Calculated elastic constants C33 of crystals of space group P-6

The elastic constants C33 shown below were computed for 11 crystals of space group P-6 using MACE-MPA-0 in MACE. The mean atomic mass is not a result of the calculations but follows directly from the chemical formula.

```
crystal,C33 (GPa),mean atomic mass (u)
Zr3Si3N8,221.47,34
Ge3Sn3P2N6,176.14,51
Hf2Ti3CrN6,472.14,53
TaCrN2,479.42,65
Ti2Ru2AsP,307.74,67
ZrTaN2,377.66,75
TaCrWN3,595.86,76
Ta2NbN3,581.70,83
TaWMoN3,560.67,84
LaYBr6,65.96,88
Pd3Ir3Si2Ge,239.81,114
```

Among these crystals, TaCrWN3 has the highest elastic constant C33, at 595.86 GPa, while LaYBr6 has the lowest, at 65.96 GPa. The elastic constant C33 does not follow the mean atomic mass in any recognizable way across these crystals. With mean atomic masses of 75 u and 76 u, ZrTaN2 and TaCrWN3 are almost alike in this respect, but their elastic constants C33, 377.66 GPa and 595.86 GPa, are clearly apart.